The table lists the net spin moment per atom and formation energy of 8 crystals that contain cobalt, calculated with vdW-DF-cx in VASP 6.6.1. Unlike the other columns, the mean atomic mass follows directly from the formula.

```
crystal              net moment per atom (μB)  formation energy (eV/atom)  mean atomic mass (u)
CoRu (Cmmm)                              1.02                      0.4206                 80.00
MnCo (Cmmm)                              1.61                      0.1445                 56.94
Fe2Co2Ni7Cu (P-4m2)                      1.02                     -0.0185                 58.66
CrFe2Co2Ni7 (P-4m2)                      1.03                     -0.0236                 57.70
Mn2Fe4CoNi (Pmmm)                        2.02                      0.0746                 56.36
TiFe2Co2Ni7 (P-4m2)                      0.90                     -0.1684                 57.36
Co3Ni3PtW (P-4m2)                        0.39                     -0.0475                 91.47
V2CoNi2Si4 (P3m1)                        0.16                     -0.2170                 43.39
```

Where the net spin moment per atom is larger, the formation energy is usually higher too. The tendency fails for Mn2Fe4CoNi and CoRu. Although Mn2Fe4CoNi has the larger net spin moment per atom, 2.02 μB against 1.02 μB, its formation energy of 0.0746 eV/atom is lower than the 0.4206 eV/atom of CoRu. CoRu has the highest formation energy, 0.4206 eV/atom, while V2CoNi2Si4 has the lowest, -0.2170 eV/atom.